# Computed minimum optical phonon frequency, longitudinal speed of sound and estimated Vickers hardness for crystals of space group Imm2 that contain nitrogen

Here we have 11 crystals of space group Imm2 that contain nitrogen. For each one, the minimum optical phonon frequency, longitudinal speed of sound and estimated Vickers hardness were calculated with PET-OMAD-S in UPET 0.3.1.

| crystal | min. optical phonon at Γ (cm⁻¹) | longitudinal speed of sound (km/s) | estimated Vickers hardness (GPa) |
|---|---|---|---|
| Ga3In2As3N2 | 44 | 4.8 | 6.0 |
| GaIn2AsN2 | 74 | 4.9 | 6.0 |
| Ga3AsPN | 74 | 5.5 | 7.2 |
| GaIn4N5 | 75 | 5.6 | 8.6 |
| Al4GaIn2N7 | 78 | 7.5 | 12.8 |
| Al3AsPN | 99 | 7.1 | 7.2 |
| Al2GaP2N | 131 | 7.2 | 8.2 |
| Al3PN2 | 203 | 9.2 | 12.6 |
| B3P2N | 283 | 11.6 | 25.2 |
| GaB2N3 | 284 | 10.9 | 33.8 |
| B3PN2 | 369 | 12.9 | 32.3 |

Now split the table. 3 crystals contain boron. Their mean estimated Vickers hardness is 30.4 GPa. The others average 8.6 GPa. The estimated Vickers hardness and the longitudinal speed of sound tend to move together. A higher estimated Vickers hardness usually comes with a higher longitudinal speed of sound. There can be exceptions. Compare GaIn4N5 with Al3AsPN. The estimated Vickers hardness is 8.6 GPa for GaIn4N5 and 7.2 GPa for Al3AsPN. The longitudinal speed of sound is 5.6 km/s for GaIn4N5 and 7.1 km/s for Al3AsPN. So here the trend breaks, since the longitudinal speed of sound of GaIn4N5 is lower.